Crystals that contain bismuth: degree of spin polarisation near the Fermi level, formation energy and net spin moment per atom

The table lists degree of spin polarisation near the Fermi level, formation energy and net spin moment per atom for 7 crystals that contain bismuth, calculated with PBE in Quantum ESPRESSO.

```
crystal    structure  degree of spin polarisation (%)  formation energy (eV/atom)  net moment per atom (μB)
La2RuBiO6         R3                             98.9                      −2.092                     0.100
InCo3AgBi      P-6m2                             71.7                       0.504                     0.594
ScRu2BiO6         R3                             59.2                      −1.444                     0.197
Sc2RuBiO6         R3                             98.7                      −2.134                     0.100
FeRuBi2O6         Cm                             76.4                      −0.967                     0.584
YMnBi2        I4/mmm                             42.2                      −0.285                     0.982
NaRu2BiO6         R3                             44.2                      −1.073                     0.389
```

Net spin moment per atom and formation energy tend to move together here. Crystals with a larger net spin moment per atom mostly show a higher formation energy. The tendency does not hold for YMnBi2 compared with InCo3AgBi. With net spin moment per atom values of 0.982 μB and 0.594 μB, their formation energies are −0.285 eV/atom and 0.504 eV/atom, so the formation energy of YMnBi2 is lower. The net spin moment per atom of InCo3AgBi (0.594 μB) is close to that of FeRuBi2O6 (0.584 μB), while their formation energies are 0.504 eV/atom and −0.967 eV/atom. The highest formation energy in the table belongs to InCo3AgBi (0.504 eV/atom), the lowest to Sc2RuBiO6 (−2.134 eV/atom).